# Computed band gaps across crystals of four elements

Here we look at 12 crystals of four elements. Their band gaps were calculated in CP2K with PBE+D3(BJ), and the table below shows the results. The crystal structures used here had been relaxed beforehand with PBEsol. Only the mean atomic mass stands apart here, as it is obtained from the formula and not from the calculations.

| crystal | structure | mean atomic mass (u) | band gap (eV) |
|---|---|---|---|
| Cu2AgAuSn2 | I4mm | 112 | 0.000 |
| AgSbTeO | P3m1 | 93 | 0.000 |
| Cs2LiInI6 | P4/mmm | 115 | 0.000 |
| AgSbSO | P3m1 | 69 | 0.000 |
| LaZnAgAs2 | P3m1 | 92 | 0.222 |
| Hg3Pb3Te4Se2 | P3m1 | 158 | 0.263 |
| Al4SbAsP2 | R3m | 46 | 0.330 |
| GaAgSeS | P-4 | 72 | 0.626 |
| Rb6CuAuO2 | P-6m2 | 81 | 1.037 |
| Al2Ga2Bi2S9 | Pbam | 60 | 1.240 |
| Si4GePbN8 | Pm | 36 | 1.719 |
| GaCu2BS4 | I-4 | 42 | 1.740 |

If we split the table into the 3 crystals that contain gallium and the remaining ones, the mean band gap is 1.202 eV for the first group and 0.397 eV for the second. There is a general tendency in the table for the mean atomic mass to decrease as the band gap increases. You can see an exception in Hg3Pb3Te4Se2 and AgSbSO: Hg3Pb3Te4Se2 has the larger band gap of the two, 0.263 eV compared with 0.000 eV, and still its mean atomic mass (158 u) is higher than that of AgSbSO (69 u). A further exception is Rb6CuAuO2. Its band gap of 1.037 eV is larger than that of Al4SbAsP2, which has 0.330 eV, but its mean atomic mass is higher, at 81 u compared with 46 u.